**Shear modulus and formation energy: results for crystals that contain rubidium**

This table holds shear modulus and formation energy for 12 crystals that contain rubidium. The calculations used PET-MAD-S 1.6 as implemented in UPET.

| crystal | shear modulus (GPa) | formation energy (eV/atom) |
|---|---|---|
| RbK3ZnP2 (R3m) | 7.8 | -0.528 |
| Cs3RbF4 (Cmmm) | 12.6 | -2.877 |
| Rb2K2Se3S3 (Cm) | 8.7 | -0.966 |
| RbK3F4 (Cmmm) | 19.0 | -2.944 |
| CsRbNa2Be2F8 (P3) | 9.8 | -3.271 |
| Rb2CdI4 (I4/mmm) | 3.8 | -1.412 |
| Rb2LiRhF6 (P-3m1) | 11.1 | -2.665 |
| Rb4SrMgZn2F12 (I4/mmm) | 32.7 | -3.226 |
| Rb4TaGaF12 (P-3m1) | 12.5 | -3.270 |
| Rb5ICl4 (P4/mmm) | 6.9 | -2.043 |
| CsRbSr2Cl6 (Amm2) | 8.8 | -2.637 |
| Cs3RbF4 (Im-3m) | 10.5 | -2.809 |

Of all crystals here, RbK3ZnP2 has the highest formation energy (-0.528 eV/atom) and CsRbNa2Be2F8 the lowest formation energy (-3.271 eV/atom). In most cases, the crystal with the higher shear modulus has the lower formation energy. Cs3RbF4 (Cmmm) and CsRbNa2Be2F8 break the trend. With 12.6 GPa, the shear modulus of Cs3RbF4 (Cmmm) is higher than the 9.8 GPa of CsRbNa2Be2F8. The formation energy of Cs3RbF4 (Cmmm) is higher, though: -2.877 eV/atom against -3.271 eV/atom.